### Computed values of density, mean nearest-neighbour distance and net spin moment per atom for crystals that contain neodymium

For 14 crystals that contain neodymium, the density, mean nearest-neighbour distance and net spin moment per atom were calculated with PBEsol, using VASP, and the results are collected in the following table. The mean atomic mass is included for reference. It is fixed by the formula and does not come from the calculations.

| crystal | density (g/cm³) | mean atomic mass (u) | mean nearest-neighbour distance (Å) | net moment per atom (μB) |
|---|---|---|---|---|
| KNdMgHg (F-43m) | 5.54 | 102 | 3.41 | 1.03 |
| NaNdMgHg (F-43m) | 6.24 | 98 | 3.24 | 1.03 |
| KNdTe2 (R-3m) | 5.01 | 110 | 3.23 | 0.75 |
| Na2NdBiSb (P4/nmm) | 5.93 | 104 | 3.03 | 0.71 |
| NdIO (P4/nmm) | 6.53 | 96 | 2.66 | 1.00 |
| NdClO (Cmme) | 6.16 | 65 | 2.56 | 0.00 |
| NdPd2Si2 (I4/mmm) | 7.98 | 83 | 2.56 | 0.67 |
| NdBi2BrO4 (P4/mmm) | 8.41 | 88 | 2.42 | 0.37 |
| LaNdO3 (P3m1) | 7.19 | 66 | 2.37 | 0.60 |
| NdLu2YO6 (R32) | 8.22 | 68 | 2.17 | 0.30 |
| LaNdFeO4 (I4mm) | 7.09 | 58 | 2.15 | 0.84 |
| Nd2FeO4 (I4/mmm) | 7.54 | 58 | 2.13 | 1.23 |
| Nd2HgGeO6 (P4/mmm) | 8.30 | 66 | 2.09 | 0.67 |
| Nd2FeNiO6 (P4/mmm) | 7.79 | 50 | 2.02 | 0.98 |

At one end of the range lies KNdMgHg, whose mean nearest-neighbour distance of 3.41 Å is the largest in the table. At the other end lies Nd2FeNiO6, with 2.02 Å. The mean nearest-neighbour distance and the mean atomic mass are seen to rise together in most cases, so that crystals with a larger mean nearest-neighbour distance tend to show a higher mean atomic mass. An exception to this is found in NdClO and NdLu2YO6. The mean nearest-neighbour distance of NdClO is larger (2.56 Å against 2.17 Å), yet its mean atomic mass is lower, at 65 u compared with 68 u. A second departure from the trend is seen for KNdMgHg and KNdTe2. Here the larger mean nearest-neighbour distance is held by KNdMgHg, at 3.41 Å as opposed to 3.23 Å, whereas its mean atomic mass of 102 u is lower than the value of 110 u calculated for KNdTe2.